Table of net spin moment per atom and band gap for crystals that contain lithium

Calculated values of net spin moment per atom and band gap for 10 crystals that contain lithium follow. All runs used rev-vdW-DF2 in VASP 6.6.1.

```
crystal             net moment per atom (μB)  band gap (eV)
Li2Mn3F8 (R-3m)                          1.2           1.94
LiFeI4 (C2/m)                            0.7           0.00
Li2Ni3F8 (R-3m)                          0.5           1.47
LiCoPO4 (I-4)                            0.4           0.92
LiCoPO4 (Pnma)                           0.4           0.29
LiCoPO4 (R-3)                            0.4           0.53
LiFeH4 (Cmmm)                            0.3           0.00
LiAuMoCl6 (R3)                           0.2           0.00
LiVP2Se6 (C2)                            0.2           0.00
Li2MgCuF6 (P4/mmm)                       0.1           0.00
```

The band gap tends to be larger where the net spin moment per atom is larger. LiFeI4 runs against this: its net spin moment per atom is larger than that of LiCoPO4 (I-4) (0.7 μB against 0.4 μB), but its band gap is smaller (0.00 eV against 0.92 eV). The band gap averages 1.14 eV over the 3 crystals that contain fluorine and 0.25 eV over all others.